Table of density of states near the Fermi level, mean nearest-neighbour distance and formation energy for crystals of space group Cmmm

VASP 6.6.1 calculations with r2SCAN gave the density of states near the Fermi level, mean nearest-neighbour distance and formation energy of the 15 crystals of space group Cmmm in the table.

```
crystal    DOS within 0.2 eV of the Fermi level (states/eV per atom)  mean nearest-neighbour distance (Å)  formation energy (eV/atom)
Ti3TaW4                                                          1.1                                2.729                        0.01
TiMoS4                                                           0.7                                2.369                       -0.95
VAl                                                              0.6                                2.642                       -0.29
Zr4CN                                                            0.6                                2.289                       -1.08
Hg4TeSe3                                                         0.5                                2.893                       -0.07
NbSi                                                             0.5                                2.590                       -0.33
Al4Sb3As                                                         0.4                                2.883                        0.27
GaIn3                                                            0.4                                3.150                        0.07
Ti4CN3                                                           0.4                                2.121                       -1.77
Al3Ag                                                            0.3                                2.827                        0.02
TiTa3C4                                                          0.3                                2.213                       -0.85
Al3Au5                                                           0.2                                2.719                       -0.25
Al3Cu5                                                           0.2                                2.503                       -0.22
NaSrTa2O6                                                        0.2                                2.134                       -3.07
TiSnS4                                                           0.1                                2.444                       -0.84
```

On the whole, the mean nearest-neighbour distance is larger for crystals whose formation energy is higher. Not every pair fits. Although the formation energy of Al3Ag is higher than that of Hg4TeSe3 (0.02 eV/atom, -0.07 eV/atom), its mean nearest-neighbour distance, 2.827 Å, is smaller than the 2.893 Å of Hg4TeSe3. The mean nearest-neighbour distance ranges from 2.121 Å for Ti4CN3 to 3.150 Å for GaIn3.